### Worked example: minimum direct gap, transverse speed of sound and elastic constant C12 of crystals that contain magnesium

This exercise uses 8 crystals that contain magnesium. Their minimum direct gap, transverse speed of sound and elastic constant C12 come from calculations with optB88-vdW in SIESTA. The mean atomic mass does not come from the calculations. It is found from the formula alone.

| crystal | mean atomic mass (u) | minimum direct gap (eV) | transverse speed of sound (km/s) | C12 (GPa) |
|---|---|---|---|---|
| Mg2Ge (antifluorite) | 40.4 | 1.03 | 3.81 | 20.81 |
| Mg2Si (antifluorite) | 25.6 | 1.90 | 4.95 | 26.14 |
| Mg5TeSe2S2 (I-4m2) | 47.1 | 2.18 | 2.31 | 26.96 |
| Mg3Se2S (I-4m2) | 43.8 | 2.83 | 2.52 | 27.99 |
| Mg4Se3S (Pm-3m) | 45.8 | 2.06 | 3.51 | 32.09 |
| Mg3ZnO4 (R-3m) | 25.3 | 3.34 | 4.89 | 80.32 |
| Mg4SiPbO8 (F-43m) | 32.9 | 1.48 | 3.70 | 100.43 |
| Mg4SiSnO8 (F-43m) | 26.6 | 2.91 | 4.43 | 106.83 |

The transverse speed of sound ranges from 2.31 km/s for Mg5TeSe2S2 to 4.95 km/s for Mg2Si. As a rule, the transverse speed of sound is lower in the crystals whose mean atomic mass is higher. The rule is not strict.

Not every pair follows the trend. Take Mg2Ge and Mg4SiPbO8, with a mean atomic mass of 40.4 u and 32.9 u. The transverse speed of sound values are 3.81 km/s and 3.70 km/s. So the transverse speed of sound of Mg2Ge is higher, against the trend. 3 crystals in the table contain sulfur. Their mean transverse speed of sound is 2.78 km/s. The other crystals have a mean transverse speed of sound of 4.36 km/s.